**Calculated band gaps of crystals of two elements**

The table below gives the band gaps of 21 crystals of two elements, as calculated with EV93 in VASP 6.6.1. These calculations start from structures that had been relaxed with r2SCAN. The mean atomic mass given in the table is determined by the composition alone and does not derive from the calculations.

| crystal | mean atomic mass (u) | band gap (eV) |
|---|---|---|
| SiC (R3m) | 20.0 | 2.21 |
| RuSi (CsCl type) | 64.6 | 0.00 |
| Ag2Pd7 (P-31m) | 106.7 | 0.00 |
| IrO2 (rutile) | 74.7 | 0.00 |
| WO3 (R-3c) | 58.0 | 1.24 |
| SiGe (Pmma) | 50.4 | 0.74 |
| BaS (rock salt) | 84.7 | 2.81 |
| BN (zinc blende) | 12.4 | 4.78 |
| ZnO2 (Pa-3) | 32.5 | 2.61 |
| PbSe (rock salt) | 143.1 | 0.80 |
| HgS (rock salt) | 116.3 | 0.00 |
| CdO2 (Pa-3) | 48.1 | 1.90 |
| MgO2 (Pa-3) | 18.8 | 4.31 |
| SiGe (P-6m2) | 50.4 | 0.70 |
| SnC7 (P-43m) | 25.3 | 1.58 |
| Au8Pt (I4/mmm) | 196.8 | 0.00 |
| SiGe (P-3m1) | 50.4 | 0.47 |
| MoGe (P2_13) | 84.3 | 0.00 |
| Ga2O3 (P6_3/mmc) | 37.5 | 2.65 |
| RuGe (CsCl type) | 86.8 | 0.00 |
| WO3 (P4/ncc) | 58.0 | 1.42 |

The band gap generally decreases as the mean atomic mass increases. Where the mean atomic mass is higher, the band gap is for the most part smaller. An exception is found in BaS and SiGe (Pmma). The mean atomic mass of BaS is higher (84.7 u against 50.4 u), but its band gap, at 2.81 eV, is larger than that of SiGe (Pmma), at 0.74 eV. A similar mean atomic mass, 84.7 u for BaS and 84.3 u for MoGe, is accompanied here by a distinct difference in band gap, 2.81 eV as compared with 0.00 eV.